**Films that contain cobalt: mean nearest-neighbour distance and surface energy**

This table collects calculated mean nearest-neighbour distance and surface energy for 13 films that contain cobalt, obtained with PET-OMat-S in UPET.

```
crystal	crystal structure	film	mean nearest-neighbour distance (Å)	surface energy (J/m²)
FeCoB2(010)	Pmc2_1	7.8 Å	1.9207	2.93
Fe2CoNi(100)	Imm2	4.9 Å	2.3998	2.31
Co2Ir(001)	C2/c	8.3 Å	2.5211	2.10
AlCo(110)	CsCl type	16.2 Å	2.4439	2.08
Co6MoSi6(10-11)	P6/mmm	7.3 Å	2.3220	1.96
AlCo2Ir(010)	Immm	4.1 Å	2.4280	1.92
CoAgIr(100)	Imm2	6.7 Å	2.5280	1.90
Fe2CoPt(110)	Pmmm	4.2 Å	2.4257	1.75
Co2NiSiGe(11-20)	P-6m2	5.7 Å	2.3397	1.67
CoCu3Ag(010)	Imm2	5.5 Å	2.5444	1.51
CoCuSiGe(010)	Pmc2_1	17.2 Å	2.3357	1.34
CoAgSn2(010)	Pmn2_1	13.8 Å	2.6481	0.52
CoF3(10-10)	R-3c	7.4 Å	1.8177	0.34
```

Among these crystals, the surface energy is highest for FeCoB2(010) (2.93 J/m²) and lowest for CoF3(10-10) (0.34 J/m²). Comparing the mean nearest-neighbour distance with the surface energy across the table reveals no clear pattern.